**Results for films that contain mercury: ionisation energy and minimum direct gap**

This table gives calculated values of the ionisation energy and minimum direct gap for 7 films that contain mercury. All calculations were carried out with HISS in the unnamed plane-wave code. Each crystal structure was first relaxed with HSE06, and the calculations were then performed on the relaxed structures.

| crystal | crystal structure | film | ionisation energy (eV) | minimum direct gap (eV) |
|---|---|---|---|---|
| InHgPSe(11-20) | R3m | 6.3 Å | 6.05 | 2.0 |
| MgHgTe2(110) | I-42d | 9.1 Å | 6.11 | 2.5 |
| Cd3Hg2SeS4(100) | I-4m2 | 4.2 Å | 6.29 | 2.6 |
| CdHg2Se2S(100) | Cmc2_1 | 6.4 Å | 6.67 | 2.7 |
| Zn3Hg2Se5(100) | Imm2 | 4.1 Å | 6.46 | 3.0 |
| Mg2CdHgTe4(11-20) | P3m1 | 4.6 Å | 6.29 | 3.3 |
| AlAgHg2S4(100) | I-42m | 5.8 Å | 7.42 | 3.7 |

AlAgHg2S4(100) has the largest minimum direct gap in the table, at 3.7 eV, whereas the smallest minimum direct gap belongs to InHgPSe(11-20), at 2.0 eV. On the whole, the ionisation energy is higher where the minimum direct gap is larger. Mg2CdHgTe4(11-20) and CdHg2Se2S(100) go against this tendency. The minimum direct gap is larger for Mg2CdHgTe4(11-20) (3.3 eV) than for CdHg2Se2S(100) (2.7 eV), whereas the ionisation energy of Mg2CdHgTe4(11-20), 6.29 eV, is lower than that of CdHg2Se2S(100), 6.67 eV. Averaged over the 4 crystals that contain selenium, the minimum direct gap is 2.6 eV. The remaining crystals average 3.2 eV.